**Summary of minimum direct gaps for crystals that contain sulfur**

The following table contains calculated values of the minimum direct gaps for 16 crystals that contain sulfur. The calculations were performed in ABINIT with PBE. The crystal structures used here had previously been relaxed with PBEsol. Unlike the other columns, the mean atomic mass derives from the chemical formula alone.

| crystal | minimum direct gap (eV) | mean atomic mass (u) |
|---|---|---|
| Au8SO3 (P-42m) | 0.41 | 138 |
| Cd2SeS (Pmn2_1) | 0.80 | 84 |
| Cd2SeS (R3m) | 0.71 | 84 |
| Cd2SeS (P3m1) | 0.79 | 84 |
| Ba2LaAg5S6 (C2/m) | 1.52 | 82 |
| CdSnS2 (P3m1) | 1.27 | 74 |
| Ba3V4Pb3S16 (C2/m) | 1.05 | 67 |
| Zn2SeS (Pmn2_1) | 1.63 | 60 |
| RuS2 (Pa-3) | 0.78 | 55 |
| TiSn3S8 (R-3m) | 0.52 | 55 |
| Zn5SeS4 (I-4m2) | 1.93 | 53 |
| Mg2TeS (P3m1) | 1.64 | 52 |
| ZnS (wurtzite) | 2.28 | 49 |
| Zr2SN2 (P-3m1) | 1.63 | 49 |
| Al2S3 (Cc) | 2.95 | 30 |
| Be5SeS4 (I-4m2) | 2.96 | 25 |

The data indicate that minimum direct gap and mean atomic mass tend to move in opposite directions. A larger minimum direct gap is mostly accompanied by a lower mean atomic mass. One exception is Ba2LaAg5S6, compared with RuS2. Although the minimum direct gap of Ba2LaAg5S6 is larger (1.52 eV against 0.78 eV), its mean atomic mass (82 u) is higher than that of RuS2 (55 u). The largest minimum direct gap in the table belongs to Be5SeS4 (2.96 eV). The smallest belongs to Au8SO3 (0.41 eV).